# A survey of films that contain arsenic by calculated mean nearest-neighbour distance and band gap

The table below collects the calculated mean nearest-neighbour distance and band gap of 14 films that contain arsenic, obtained with PBEsol in Quantum ESPRESSO.

| crystal | crystal structure | film | mean nearest-neighbour distance (Å) | band gap (eV) |
|---|---|---|---|---|
| In5As3P2(11-20) | R3m | 4.2 Å | 2.54 | 1.575 |
| TiWAsP(010) | Imm2 | 8.3 Å | 2.44 | 0.000 |
| ZrRuAs(10-10) | P-62m | 17.0 Å | 2.58 | 0.000 |
| Ca3Co6Sb2As4(101) | – | 11 Å, Sb at the surface | 2.42 | 0.000 |
| NbAs(110) | I4_1md | 4.9 Å | 2.59 | 0.000 |
| K4ZnAs2(11-20) | R-3m | 5.7 Å | 2.78 | 0.556 |
| In4AsP2N(11-20) | R3m | 8.1 Å | 2.38 | 0.757 |
| NbMoAs2(10-10) | P-3m1 | 8.6 Å | 2.49 | 0.000 |
| In2AsP(11-20) | R-3m | 3.9 Å | 2.56 | 0.000 |
| SrRu2As2(100) | I4/mmm | 8.3 Å | 2.56 | 0.000 |
| Li4NiPdAs4(100) | C2/m | 18.9 Å | 2.52 | 0.000 |
| SnAs(001) | rock salt | 14.3 Å | 2.78 | 0.000 |
| MoAs(001) | Pnma | 12.8 Å | 2.52 | 0.000 |
| ZrCuSiAs(100) | P4/nmm | 3.6 Å | 2.45 | 0.000 |

Judging from this table, the mean nearest-neighbour distance says little about the band gap.